## Elastic constant C13 and transverse speed of sound of crystals of space group R-3

For 15 crystals of space group R-3 I calculated the elastic constant C13 and transverse speed of sound with PBEsol, using VASP. The results are in the table.

```
crystal    C13 (GPa)  transverse speed of sound (km/s)
LiTaO3         20.16                             2.322
CdTiO3        108.50                             2.996
TlSbO3         11.19                             1.685
AlGaO3        125.38                             4.721
AlInS3         54.11                             2.968
AlInSe3        43.53                             2.137
MgHfO3         80.29                             3.287
La2CdSiO6     104.75                             2.509
ScAlO3         66.60                             4.982
RbAlC2O6       39.38                             3.321
CdPtF6         28.96                             1.563
Al6MoO12      164.38                             5.222
In2O3          74.04                             2.965
ZnGeO3        101.68                             3.001
RbPF6           7.18                             1.541
```

Crystals with a higher elastic constant C13 mostly had a higher transverse speed of sound as well. One exception was La2CdSiO6: its elastic constant C13 was higher than that of RbAlC2O6 (104.75 GPa against 39.38 GPa), yet its transverse speed of sound was lower (2.509 km/s against 3.321 km/s). The 11 crystals that contain oxygen had a mean elastic constant C13 of 81.49 GPa, against 33.45 GPa for the rest.